Results for crystals that contain lead: mean nearest-neighbour distance, effective electron mass and density

The table below lists the mean nearest-neighbour distance, effective electron mass and density I have calculated so far for 12 crystals that contain lead, using PBE+D3(BJ) in GPAW 26.7.0.

```
crystal           mean nearest-neighbour distance (Å)  electron mass (mₑ)  density (g/cm³)
SnPbS4 (P3m1)                                  2.6348               0.335              5.5
Ba2SnPbF8 (P4mm)                               2.3654               0.639              5.9
CdPbTeSe (Pmm2)                                2.7861               0.279              5.9
CdPbI4 (P2/m)                                  3.0594               0.514              5.9
ZnPbI4 (P3m1)                                  3.0478               0.463              6.0
ZnPb2I6 (P3m1)                                 3.1143               0.581              6.1
PbI2 (CdI2 type)                               3.2382               0.319              6.1
ZnPbTe2 (P6_3mc)                               2.7552               0.274              6.5
HgPbI4 (P3m1)                                  3.1398               0.579              6.5
ZrGePb2O6 (Pmm2)                               2.0066               0.756              8.1
ZrGePb2O6 (Amm2)                               2.0117               0.427              8.1
ZrGePb2O6 (I4mm)                               2.0784               0.287              8.7
```

In this table, the mean nearest-neighbour distance and the effective electron mass show no clear connection. The mean nearest-neighbour distance of ZrGePb2O6 (Pmm2), 2.0066 Å, is close to that of ZrGePb2O6 (Amm2), 2.0117 Å. The effective electron mass is not, since I get 0.756 mₑ and 0.427 mₑ.

These results do not establish that all of the crystals can be made. Some of them exist so far only on paper.